# Calculated elastic constant C13 and elastic constant C33 for crystals of space group I4/mmm

The table below lists elastic constant C13 and elastic constant C33 for 18 crystals of space group I4/mmm, all calculated with PBEsol in SIESTA.

```
crystal   C13 (GPa)  C33 (GPa)
WSi2           97.8     549.14
Sr2SiO4        86.4     256.35
Al3Ag          54.0     167.39
CaAl2          49.7      72.62
TiAl3          48.7     231.11
Si             45.2     182.50
La2P           42.1     132.06
Ti4CdP4S       41.8     290.16
V2Se5          36.4      43.19
K2MgF4         30.1     104.32
Li4AgCl5       21.2      68.97
K2CdH4         15.1      44.58
K2ZnH4         13.2      44.82
Na4LiH5        12.5      50.80
K2MgH4         11.4      46.63
K2CaH4          9.8      41.62
Na4LiBr5        9.6      49.17
K2Na3Cl5        7.8      52.69
```

WSi2 has the highest elastic constant C33 here (549.14 GPa), and K2CaH4 the lowest (41.62 GPa). In general, a higher elastic constant C33 comes with a higher elastic constant C13 in this table. Compare K2Na3Cl5 with V2Se5: K2Na3Cl5 has the higher elastic constant C33, 52.69 GPa against 43.19 GPa, while its elastic constant C13 of 7.8 GPa is lower than the 36.4 GPa of V2Se5. Ti4CdP4S and Al3Ag break the pattern as well. The elastic constant C33 of Ti4CdP4S is higher, at 290.16 GPa compared with 167.39 GPa, but its elastic constant C13 (41.8 GPa) is lower than that of Al3Ag (54.0 GPa). For the 3 entries that contain silicon, the mean elastic constant C33 comes to 329.33 GPa. The remaining crystals average 96.01 GPa.